## Table of layer spacing and mean nearest-neighbour distance, sheets that contain sulfur

Calculated values (PBE+D3(BJ), VASP 6.6.1) of the layer spacing and mean nearest-neighbour distance are tabulated for 11 sheets that contain sulfur.

```
crystal	form	layer spacing (Å)	mean nearest-neighbour distance (Å)
BeSnS2	4 layers	4.403	2.2055
VS2	parallel, S over V	5.788	2.3428
TaNbS4	2 layers	5.956	2.4622
TiSeS	parallel, S over Ti	5.997	2.4523
TaSeS	4 layers	6.046	2.5099
NbTeS	2 layers	6.388	2.5760
Mg2SiSe6S	2 layers	6.598	2.3292
WTeS	turned 180°, S over Te	7.065	2.5246
GaTlTeS	4 layers	8.210	2.6044
BiSbTe2S	3 layers	9.744	2.9621
LiTa2S4	2 layers	12.165	2.4684
```

Of all entries, the layer spacing is largest for LiTa2S4, at 12.165 Å, and smallest for BeSnS2, at 4.403 Å. Crystals with a larger mean nearest-neighbour distance mostly have a larger layer spacing as well. Against the tendency, the layer spacing of TaNbS4 is smaller than that of Mg2SiSe6S (5.956 Å against 6.598 Å), although TaNbS4 has the larger mean nearest-neighbour distance (2.4622 Å against 2.3292 Å). An exception is also observed between NbTeS and LiTa2S4. With mean nearest-neighbour distance values of 2.5760 Å and 2.4684 Å, the larger mean nearest-neighbour distance belongs to NbTeS. However, the layer spacing of NbTeS (6.388 Å) is smaller than that of LiTa2S4 (12.165 Å). TaNbS4 (mean nearest-neighbour distance 2.4622 Å, layer spacing 5.956 Å) and LiTa2S4 (mean nearest-neighbour distance 2.4684 Å, layer spacing 12.165 Å) match in the one property but not in the other.